For 15 crystals of space group Amm2, the formation energies were calculated with PBEsol using VASP 6.6.1. The results are tabulated below. The mean atomic mass was added from the formula and did not come from the calculations.

\begin{tabular}{lrr}
\hline
crystal & mean atomic mass (u) & formation energy (eV/atom) \\
\hline
MnAlBi2O6 & 60 & -1.821 \\
TaNbAg2O6 & 59 & -1.889 \\
CuAg3Au2Sn2 & 127 & -0.040 \\
TiMnFeO5 & 30 & -2.067 \\
In3Ag7Au2 & 124 & -0.004 \\
Sr2TaBiO6 & 66 & -2.458 \\
Al3CoRhRu & 57 & -0.803 \\
Y3Sc3FeSb2 & 78 & -0.619 \\
Y2GaRe4GeC2 & 109 & -0.279 \\
SrCa2Ti3O9 & 30 & -3.247 \\
Cu3AgPt2 & 115 & -0.039 \\
Ni8Si6GeSn & 52 & -0.421 \\
In7Au4Sb & 143 & -0.219 \\
In2Ag7Au2Sn & 125 & 0.016 \\
Zr2TiMoN2 & 59 & -1.201 \\
\hline
\end{tabular}

In2Ag7Au2Sn came out with the highest formation energy (0.016 eV/atom), while SrCa2Ti3O9 had the lowest formation energy (-3.247 eV/atom). Crystals with a higher formation energy mostly had a higher mean atomic mass as well. One case ran the other way: Ni8Si6GeSn, with the higher formation energy (-0.421 eV/atom against -2.458 eV/atom for Sr2TaBiO6), had a mean atomic mass of 52 u, lower than the 66 u of Sr2TaBiO6. In3Ag7Au2 and In7Au4Sb also went against the trend. In3Ag7Au2 had the higher formation energy of the two (-0.004 eV/atom against -0.219 eV/atom), but its mean atomic mass was lower, at 124 u against 143 u for In7Au4Sb. The mean formation energy was -2.296 eV/atom among the 5 crystals that contain oxygen and -0.361 eV/atom among the rest.